## Crystals that contain cadmium: Debye temperature and maximum zone-centre phonon frequency without LO shift

For 8 crystals that contain cadmium, the table gives the Debye temperature and maximum zone-centre phonon frequency without LO shift that VASP yields at the PBEsol level. The column for mean atomic mass follows directly from each formula and involves no calculation of the crystal.

| crystal | structure | mean atomic mass (u) | elastic Debye temperature (K) | max. phonon at Γ, no LO shift (cm⁻¹) |
|---|---|---|---|---|
| KCdBi | P4/nmm | 120 | 138 | 130.6 |
| CdAu3 | Cu3Au type | 176 | 155 | 147.9 |
| Zn2Cd2Te3Se | C2 | 102 | 196 | 202.7 |
| Cs2Cd2Br3Cl3 | R-3m | 84 | 193 | 250.0 |
| MgZnCdTe3 | P3m1 | 97 | 182 | 267.0 |
| Cd4TeSeS2 | P3m1 | 90 | 182 | 284.9 |
| Mg3Cd3SeS5 | P3m1 | 54 | 249 | 386.8 |
| CdGeN2 | R3m | 53 | 370 | 811.7 |

The Debye temperature reaches its maximum for CdGeN2 (370 K) and its minimum for KCdBi (138 K). Crystals with a higher mean atomic mass mostly have a lower Debye temperature. Zn2Cd2Te3Se and Cd4TeSeS2 run against this tendency: Zn2Cd2Te3Se has the higher mean atomic mass of the two (102 u against 90 u), yet its Debye temperature, 196 K, is higher than that of Cd4TeSeS2, 182 K. The mean atomic mass barely separates Mg3Cd3SeS5 (54 u) from CdGeN2 (53 u), yet their Debye temperature differs clearly, at 249 K and 370 K.